Calculated elastic constant C12, elastic constant C44 and longitudinal speed of sound for crystals of three elements

For 12 crystals of three elements, the table gives elastic constant C12, elastic constant C44 and longitudinal speed of sound. Everything in it was computed with PBEsol in VASP 6.6.1.

| crystal | structure | C12 (GPa) | C44 (GPa) | longitudinal speed of sound (km/s) |
|---|---|---|---|---|
| Th2ZrO6 | P-3m1 | 148 | 122 | 6.106 |
| HfRh3B | Pm-3m | 148 | 95 | 5.725 |
| Cr3AlN | Pm-3m | 137 | 88 | 8.281 |
| TiCoBi | half-Heusler | 83 | 48 | 4.674 |
| NiMoSi | half-Heusler | 168 | 46 | 6.000 |
| Ba3SeS2 | P-6m2 | 31 | 26 | 3.942 |
| HfNbGe2 | P4/mmm | 167 | 25 | 4.759 |
| KNa2Sb | Heusler | 14 | 18 | 3.587 |
| CsMoF3 | cubic perovskite | 59 | 16 | 4.506 |
| AlIn2Bi3 | P3m1 | 28 | 14 | 2.946 |
| BaAu2Se2 | I4/mmm | 51 | 11 | 3.022 |
| LuCdSn | half-Heusler | 51 | 9 | 2.800 |

NiMoSi has the highest elastic constant C12 in the table (168 GPa), and KNa2Sb has the lowest elastic constant C12 (14 GPa). There is a general tendency for the longitudinal speed of sound to be higher where the elastic constant C12 is higher, with some exceptions. HfNbGe2 doesn't fit that tendency. Its elastic constant C12 is higher than that of Cr3AlN (167 GPa against 137 GPa), yet its longitudinal speed of sound is lower (4.759 km/s against 8.281 km/s).